### Overview of formation energy, volume per atom and density for crystals that contain hafnium

For 12 crystals that contain hafnium, the table lists formation energy, volume per atom and density. These are calculated values, obtained with PBE in Quantum ESPRESSO. The mean atomic masses come straight from the chemical formulae rather than from the calculations.

```
crystal	structure	formation energy (eV/atom)	mean atomic mass (u)	volume per atom (Å³)	density (g/cm³)
ZrHfTi2N4	Pmmm	-1.695	52.68	10.9	8.0
Hf4ZnSi	I422	-0.413	134.57	19.3	11.6
Hf5CN4	R-3m	-1.604	96.05	11.9	13.4
Zr2HfTiO8	Cmm2	-3.309	44.73	12.3	6.0
Hf3Ti2N5	R-3m	-1.705	70.12	10.9	10.7
HfTi3	Imm2	0.033	80.52	18.8	7.1
Hf4AlCdC2	P-6m2	-0.660	109.67	17.3	10.6
Hf3Ti4N7	R-3m	-1.700	58.93	10.5	9.3
Hf4Al2CN	P-3m1	-0.902	99.24	16.3	10.1
ZrHfNb2N4	Pmc2_1	-1.394	63.94	11.3	9.4
ZrHfCN	P4/mmm	-1.397	73.93	12.4	9.9
Zr3Hf2VN6	P3m1	-1.519	63.80	11.4	9.3
```

The formation energy is highest for HfTi3, at 0.033 eV/atom, and lowest for Zr2HfTiO8, at −3.309 eV/atom. On the whole, crystals with a larger volume per atom also have a higher formation energy, though not without exceptions. Take Zr2HfTiO8 and ZrHfTi2N4, which do not fit: the volume per atom of Zr2HfTiO8 is larger (12.3 Å³, against 10.9 Å³ for ZrHfTi2N4), whilst its formation energy is lower (−3.309 eV/atom, against −1.695 eV/atom). Likewise, Hf5CN4 has a volume per atom of 11.9 Å³ and ZrHfNb2N4 one of 11.3 Å³, so the volume per atom of Hf5CN4 is larger. Even so, the formation energy of Hf5CN4 (−1.604 eV/atom) is lower than that of ZrHfNb2N4 (−1.394 eV/atom). Although Zr2HfTiO8 and ZrHfCN share nearly the same volume per atom, 12.3 Å³ against 12.4 Å³, the formation energy of Zr2HfTiO8 is −3.309 eV/atom and that of ZrHfCN is −1.397 eV/atom, a clear difference. If you take the 5 crystals that contain zirconium, their mean formation energy comes to −1.863 eV/atom, against −0.993 eV/atom for the remainder.